Point defects in crystals that contain arsenic: calculated change in volume per atom and distance to the site's neighbours

For 13 point defects in crystals that contain arsenic, we calculated the change in volume per atom and distance to the site's neighbours with PBE, using Quantum ESPRESSO, and the results are collected in the table below.

```
crystal     crystal structure                                                                defect  change in volume (%)  mean distance to neighbours (Å)
Al5GaAs3P3                 Cm                                            Se-doped, cell of 24 atoms                 0.252                             2.57
Ga5As2PN2                  Cm                                                                10% Si                −0.297                             1.78
NbAs                   I4_1md                                                                10% Zr                 1.438                             2.69
AlIn2As3                 P3m1                                            Sn-doped, cell of 24 atoms                 2.961                             2.74
GaIn3As2P2              P-4m2                                            Ge-doped, cell of 32 atoms                 0.871                             2.56
AlGa2AsP2                Imm2                                             O-doped, cell of 30 atoms                −1.717                             2.27
Ga3As2P                  P3m1                                             N-doped, cell of 24 atoms                −3.762                             2.11
Al4AsP3                  Amm2                                            Hg-doped, cell of 32 atoms                 1.246                             2.58
GaIn3As4                P-43m                                            Fe-doped, cell of 32 atoms                −0.461                             2.44
InAs                     Imm2  Cd-doped, +2.25% biaxial strain in the (110) plane, cell of 32 atoms                −0.375                             2.69
In6AsP5                  P3m1                                            Se-doped, cell of 36 atoms                 1.673                             2.77
In2AsP                     Cm                                            Cd-doped, cell of 24 atoms                −0.523                             2.61
In2AsN                 Pmn2_1                      12.5% S, +2.4% biaxial strain in the (001) plane                −0.247                             2.67
```

Crystals with a larger change in volume per atom tend to have a larger distance to the site's neighbours as well. Compare Ge-doped GaIn3As2P2 with Cd-doped InAs. The change in volume per atom is larger for Ge-doped GaIn3As2P2 (0.871 % against −0.375 %), but the distance to the site's neighbours of Ge-doped GaIn3As2P2 is smaller (2.56 Å against 2.69 Å).

The same kind of exception also appears for Ga5As2PN2 with 10% Si and Cd-doped In2AsP, where the larger change in volume per atom belongs to Ga5As2PN2 with 10% Si (−0.297 % against −0.523 %) and yet the distance to the site's neighbours of Ga5As2PN2 with 10% Si is smaller, at 1.78 Å compared with 2.61 Å for Cd-doped In2AsP. Of the entries, 6 crystals contain gallium, and their mean distance to the site's neighbours is 2.29 Å, whereas the remaining crystals average 2.68 Å.